Listed below are 11 films with (11-20) faces together with their band gap and electron affinity. These values were obtained from HSEsol calculations in VASP 6.6.1. The geometries were taken from an earlier relaxation with PBEsol.

| crystal | crystal structure | film | band gap (eV) | electron affinity (eV) |
|---|---|---|---|---|
| In3As2P(11-20) | P3m1 | 6.4 Å | 1.0 | 4.486 |
| Al4SbAs2P(11-20) | R3m | 10.2 Å | 1.0 | 4.468 |
| Hg2TeSe(11-20) | R3m | 6.7 Å | 1.3 | 4.254 |
| GaInAs2(11-20) | R3m | 8.3 Å | 1.7 | 3.715 |
| Zn2TeSe(11-20) | P3m1 | 10.3 Å | 2.5 | 3.398 |
| Si3Sn(11-20) | R3m | 8.1 Å, H-capped | 1.7 | 3.365 |
| Zn3SeS2(11-20) | R3m | 7.7 Å | 3.5 | 3.194 |
| Mg3P2(11-20) | P-3m1 | 12.4 Å | 1.6 | 3.122 |
| Ge(11-20) | P6_3/mmc | 8.0 Å, H-capped | 2.0 | 3.061 |
| LuCuIN(11-20) | P3m1 | 5.6 Å | 2.0 | 2.512 |
| KNaI2(11-20) | R-3m | 4.7 Å | 4.6 | 1.774 |

The band gap tends to decrease as the electron affinity increases. Crystals whose electron affinity is larger mostly show a smaller band gap. This does not hold for Zn2TeSe(11-20) and Mg3P2(11-20). The electron affinity is 3.398 eV for Zn2TeSe(11-20) and 3.122 eV for Mg3P2(11-20), whereas the band gap is 2.5 eV for Zn2TeSe(11-20) and 1.6 eV for Mg3P2(11-20), so that the band gap of Zn2TeSe(11-20) is larger. Averaged over the 3 crystals that contain phosphorus, the band gap is 1.2 eV. For the others, the average is 2.4 eV.